## Crystals that contain titanium: formation energy, mean nearest-neighbour distance and Fermi velocity

The table lists the formation energy, mean nearest-neighbour distance and Fermi velocity of 7 crystals that contain titanium, as calculated with r2SCAN in VASP 6.6.1.

```
crystal    structure  formation energy (eV/atom)  mean nearest-neighbour distance (Å)  mean Fermi velocity (×10⁵ m/s)
Ti3Rh     Cu3Au type                       -0.30                               2.8247                             2.6
TiTaZnPt        P4mm                       -0.35                               2.7520                             3.8
TiMoSi2         Pmm2                       -0.36                               2.6105                             5.6
TiNbCN          Pmm2                       -0.84                               2.2064                             2.8
TiMoC            R3m                       -0.48                               2.1052                             2.6
SrTiO2           R3m                       -2.43                               2.0453                             2.0
TiVB2           Amm2                       -0.89                               2.0406                             3.8
```

Ti3Rh has the largest mean nearest-neighbour distance of the table, 2.8247 Å, and TiVB2 the smallest, 2.0406 Å. Crystals with a higher formation energy tend to have a larger mean nearest-neighbour distance as well. An exception is TiMoC: its formation energy is higher than that of TiNbCN (-0.48 eV/atom against -0.84 eV/atom), yet its mean nearest-neighbour distance is smaller (2.1052 Å against 2.2064 Å).